Computed minimum direct gap, electron affinity, surface energy and ionisation energy of films that contain hydrogen

For 9 films that contain hydrogen, the table reports the minimum direct gap, electron affinity, surface energy and ionisation energy. These are calculated values: GPAW was used with PBEsol throughout.

| crystal | crystal structure | film | minimum direct gap (eV) | electron affinity (eV) | surface energy (J/m²) | ionisation energy (eV) |
|---|---|---|---|---|---|---|
| Sr2MgH6(10-10) | P-3m1 | 18.7 Å | 1.656 | 1.158 | 0.7 | 2.814 |
| BaHCl(100) | P4/nmm | 6.5 Å | 3.466 | 1.293 | 0.5 | 4.426 |
| NaLi2H3(10-10) | P-3m1 | 10.5 Å | 2.527 | 1.325 | 0.8 | 3.484 |
| CuH(11-20) | wurtzite | 5.7 Å | 1.492 | 3.540 | 0.5 | 4.332 |
| K4NiPtH4(110) | P4/mmm | 11.4 Å | 0.321 | 2.103 | 0.2 | 2.364 |
| SrCaH4(010) | Pmc2_1 | 6.9 Å | 2.790 | 1.208 | 0.7 | 3.998 |
| Na2HF(110) | P4/mmm | 4.7 Å | 4.154 | 0.721 | 0.2 | 4.609 |
| LiAlH4(110) | P-43m | 11.3 Å | 3.652 | 3.426 | 0.2 | 6.994 |
| Cs2PtH6(110) | Fm-3m | 9.4 Å | 3.728 | 1.476 | 0.2 | 5.157 |

As a general tendency, the ionisation energy is higher where the minimum direct gap is larger. Compare NaLi2H3(10-10) with CuH(11-20). Although NaLi2H3(10-10) has the larger minimum direct gap (2.527 eV, against 1.492 eV for CuH(11-20)), its ionisation energy of 3.484 eV is lower than the 4.332 eV of CuH(11-20). The minimum direct gap ranges from 0.321 eV for K4NiPtH4(110) to 4.154 eV for Na2HF(110).